Calculated outward shift of the neighbours and maximum shift of a host atom of point defects in crystals that contain scandium

We ran PET-OMAD-S calculations in UPET for 14 point defects in crystals that contain scandium. The table shows the resulting outward shift of the neighbours and maximum shift of a host atom.

| crystal | crystal structure | defect | mean outward shift of neighbours (Å) | max. shift of a host atom (Å) |
|---|---|---|---|---|
| ScHfSi | P6_3/mmc | Sc vacancy, cell of 35 atoms | −0.14 | 0.27 |
| ScAuGe | P6_3mc | Ge vacancy, cell of 35 atoms | −0.07 | 0.20 |
| YScIn2N4 | R-3m | Sc-on-Y antisite, cell of 32 atoms | −0.07 | 0.07 |
| ScHf3Al12 | P4mm | Al vacancy (site 1 of 8), cell of 31 atoms | −0.02 | 0.08 |
| ScBiTe2Se | – | Te vacancy (next to 1 Bi and 2 Sc), sheet, cell of 19 atoms | −0.01 | 0.37 |
| Sc5Ta5Ge6 | Pm | Sc vacancy (site 4 of 4), cell of 31 atoms | −0.01 | 0.32 |
| YSc3B8 | P6/mmm | Sc vacancy, cell of 23 atoms | 0.02 | 0.04 |
| Sc2AlGaN4 | R3m | Sc-on-Ga antisite, cell of 32 atoms | 0.05 | 0.06 |
| ScBiTeSeS | – | Se-on-S antisite (next to 2 Bi and 4 Sc), sheet, cell of 20 atoms | 0.05 | 0.09 |
| Y2ScInN4 | I-4m2 | Y-on-Sc antisite, cell of 32 atoms | 0.06 | 0.09 |
| YSc3InN5 | R3m | Y-on-Sc antisite (site 2 of 3), cell of 30 atoms | 0.07 | 0.08 |
| ScN | rock salt | N vacancy, cell of 31 atoms | 0.08 | 0.08 |
| YSc5N6 | P-3m1 | N vacancy (site 3 of 3), cell of 35 atoms | 0.11 | 0.12 |
| KSc3VP4 | P-43m | V vacancy, cell of 35 atoms | 0.19 | 0.19 |

In outward shift of the neighbours, the Sc vacancy in ScHfSi sits at the bottom with −0.14 Å. The V vacancy in KSc3VP4 sits at the top with 0.19 Å. Sorted by maximum shift of a host atom, the crystals show no clear pattern in outward shift of the neighbours.